# Volume per atom and density across crystals of three elements

Below you'll find volume per atom and density for 15 crystals of three elements. These are calculated values (PET-MAD-S 1.6+D3(BJ), run in UPET 0.3.1). Mean atomic mass is just worked out from the formula, so it isn't a computed result like the other columns.

| crystal | volume per atom (Å³) | density (g/cm³) | mean atomic mass (u) |
|---|---|---|---|
| ZrHfSe4 (P-4m2) | 23.9 | 6.79 | 97.60 |
| SiPCl (Cc) | 26.0 | 2.01 | 31.50 |
| AlIn5As6 (P3m1) | 27.0 | 5.38 | 87.55 |
| InGeTe3 (R-3) | 31.0 | 6.11 | 114.05 |
| MgSc2Se4 (spinel) | 24.5 | 4.17 | 61.44 |
| Mo4Se3S5 (Pm) | 18.9 | 5.71 | 65.08 |
| Ga5As3P2 (Cm) | 21.4 | 4.93 | 63.53 |
| SiSnS4 (P-4m2) | 23.3 | 3.27 | 45.84 |
| H4C8N (P-1) | 10.4 | 1.40 | 8.78 |
| ICl3F12 (Cm) | 15.2 | 3.16 | 28.83 |
| Zn5HgTe6 (Cm) | 29.0 | 6.17 | 107.76 |
| ZnCd5Se6 (R3) | 27.2 | 5.60 | 91.77 |
| Y2InN3 (P-3m1) | 13.8 | 6.73 | 55.78 |
| In5SbP4 (I-4m2) | 27.0 | 5.05 | 81.98 |
| Cs2HgS2 (Pbam) | 36.4 | 4.84 | 106.11 |

Going up in mean atomic mass, the density mostly goes up as well: a higher mean atomic mass tends to come with a higher density. One exception is Cs2HgS2 compared with Y2InN3: the mean atomic mass of Cs2HgS2 is higher (106.11 u against 55.78 u), but its density is lower, at 4.84 g/cm³ against 6.73 g/cm³. Even though its atoms are heavier, Cs2HgS2 comes out less dense than Y2InN3. The reason is the volume per atom, 36.4 Å³ for Cs2HgS2 versus 13.8 Å³ for Y2InN3. Since density is mean atomic mass divided by that volume, the extra room more than cancels the extra mass. At the top end for density is ZrHfSe4 with 6.79 g/cm³. At the bottom is H4C8N with 1.40 g/cm³.